**Table of elastic constant C33, volume per atom and density for crystals of space group I-4m2**

Listed here are 7 crystals of space group I-4m2 together with their elastic constant C33, volume per atom and density. All values were obtained from MACE-MPA-0 calculations carried out in MACE 0.3.16.

| crystal | C33 (GPa) | volume per atom (Å³) | density (g/cm³) |
|---|---|---|---|
| HfSi2SnO8 | 445 | 11.0 | 6.061 |
| LaNbSiGeO8 | 440 | 12.8 | 4.973 |
| ZrNiRuSi2 | 324 | 14.7 | 6.926 |
| AlCu2Pt | 182 | 13.3 | 10.890 |
| ThGaSi | 180 | 21.3 | 8.561 |
| Al3Ga4As6P | 99 | 23.1 | 4.315 |
| AlGa2As3 | 98 | 23.6 | 4.597 |

Of the crystals listed, HfSi2SnO8 has the highest elastic constant C33, at 445 GPa, and AlGa2As3 has the lowest, at 98 GPa. As a rule, though with some exceptions, the elastic constant C33 is lower for crystals whose volume per atom is larger. The tendency does not hold for ZrNiRuSi2 and AlCu2Pt: ZrNiRuSi2 has the larger volume per atom of the two, 14.7 Å³ against 13.3 Å³, but its elastic constant C33, 324 GPa, is higher than that of AlCu2Pt, 182 GPa. The 3 crystals that contain gallium have a mean elastic constant C33 of 126 GPa, compared with 348 GPa for the rest.